For 8 hydrogen interstitials in crystals that contain fluorine, the defect formation energy and gap between filled and empty levels given here were computed at the PBE level using Quantum ESPRESSO 7.5.

```
crystal,crystal structure,defect,defect formation energy (eV),gap between filled and empty levels (eV)
VF2,P4_2/mnm,"H interstitial, cell of 25 atoms",1.09,0.453
BaPdF4,I4/mcm,"H interstitial, cell of 25 atoms",0.36,0.541
Na3HfF8,Cmcm,"H interstitial, cell of 25 atoms",-3.82,1.354
MgZnF4,Cmmm,"H interstitial, −2% biaxial strain in the (001) plane, cell of 25 atoms",2.98,1.680
CaClF,P6_3/mmc,"H interstitial, cell of 25 atoms",2.59,1.844
MgF2,P4_2/mnm,"H interstitial, cell of 25 atoms",3.14,2.363
LiF,I4/mmm,"H interstitial, +0.5% biaxial strain in the (001) plane, cell of 33 atoms",3.62,2.399
Rb3NaMg4F12,Im-3m,"H interstitial, cell of 41 atoms",2.70,3.321
```

Of all entries, the H interstitial in Rb3NaMg4F12 shows the largest gap between filled and empty levels (3.321 eV). At the other end stands the H interstitial in VF2, with 0.453 eV. A higher defect formation energy usually goes with a larger gap between filled and empty levels in this table.

The trend does not hold for the H interstitial in VF2 and the H interstitial in Na3HfF8. Although the defect formation energy of the H interstitial in VF2 is higher (1.09 eV compared with -3.82 eV), its gap between filled and empty levels of 0.453 eV is smaller than the 1.354 eV of the H interstitial in Na3HfF8. For the 3 entries that contain magnesium, the gap between filled and empty levels averages 2.455 eV. The corresponding mean for the other entries is 1.318 eV. Only neutral defects are treated, and the energies assume that atoms are exchanged with the pure elements.